Calculated ionisation energy and band gap of films that contain aluminium

The table below gives ionisation energy and band gap for 9 films that contain aluminium, calculated with MS2 using GPAW 26.7.0. The structures used here are not relaxed with the same method. They were relaxed earlier with PBEsol.

```
crystal           crystal structure                     film  ionisation energy (eV)  band gap (eV)
AlGaO3(10-11)                   R-3                    8.1 Å                   7.417           3.12
Al2GaP3(11-20)                 P3m1                    3.9 Å                   6.179           2.47
Al2Ga5N7(110)                     –  11 Å, Al at the surface                   5.552           1.85
Al2Ga2GeO8(001)                C2/m                   15.2 Å                   6.933           1.78
AlGaAsP(010)                 Pmc2_1                    6.8 Å                   5.413           1.44
AlGaInAs3(11-20)               P3m1                    8.2 Å                   5.296           1.26
Al4GaP5(100)                    I-4                    8.6 Å                   5.736           0.92
AlIn2N3(110)                      –  11 Å, Al at the surface                   5.344           0.46
GaAlAs2(010)                     Cm                    6.0 Å                   5.394           0.41
```

Across the table, a larger band gap tends to go with a higher ionisation energy. Compare AlGaAsP(010) with Al4GaP5(100). Although AlGaAsP(010) has the larger band gap (1.44 eV, against 0.92 eV), its ionisation energy of 5.413 eV is lower than the 5.736 eV of Al4GaP5(100). The band gap ranges from 0.41 eV for GaAlAs2(010) to 3.12 eV for AlGaO3(10-11).